The outward shift of the neighbours, maximum gap near the Fermi level and maximum shift of a host atom tabulated here were calculated for 10 zinc vacancies in crystals that contain sulfur. The calculations used r2SCAN and were run in VASP 6.6.1.

| crystal | crystal structure | defect | mean outward shift of neighbours (Å) | max. gap near the Fermi level (eV) | max. shift of a host atom (Å) |
|---|---|---|---|---|---|
| Mg3Zn5S8 | Pm | Zn vacancy (site 5 of 5), cell of 31 atoms | 0.10 | 2.571 | 0.204 |
| ZnHgSeS | R3m | Zn vacancy, cell of 27 atoms | 0.04 | 0.726 | 0.255 |
| Zn4Te2SeS | P3m1 | Zn vacancy (next to 3 S and 1 Te), cell of 31 atoms | -0.02 | 1.707 | 0.241 |
| Zn2CdS3 | P3m1 | Zn vacancy (site 1 of 2), cell of 23 atoms | -0.02 | 2.112 | 0.200 |
| Zn3BeS4 | R3m | Zn vacancy (site 2 of 3), cell of 31 atoms | -0.07 | 3.196 | 0.083 |
| Zn2HgSeS2 | P3m1 | Zn vacancy (site 1 of 4), cell of 35 atoms | -0.07 | 0.647 | 0.425 |
| Zn2BeS3 | P3m1 | Zn vacancy (site 1 of 2), cell of 23 atoms | -0.08 | 3.452 | 0.120 |
| Zn6TeSe3S2 | Pm | Zn vacancy (site 1 of 6), cell of 23 atoms | -0.10 | 1.639 | 0.238 |
| Zn6Te5S | P-4m2 | Zn vacancy (site 2 of 3), cell of 23 atoms | -0.13 | 1.506 | 0.139 |
| Zn2SeS | R3m | Zn vacancy (next to 1 S and 3 Se), cell of 27 atoms | -0.13 | 2.124 | 0.163 |

Crystals with a larger maximum gap near the Fermi level tend, on the whole, to have a smaller maximum shift of a host atom. An exception is the Zn vacancy in Mg3Zn5S8 compared with the Zn vacancy in Zn6Te5S: although the maximum gap near the Fermi level of the Zn vacancy in Mg3Zn5S8 is larger (2.571 eV against 1.506 eV), its maximum shift of a host atom is larger (0.204 Å against 0.139 Å). The 5 crystals that contain selenium have a mean maximum shift of a host atom of 0.264 Å, against 0.149 Å for the rest.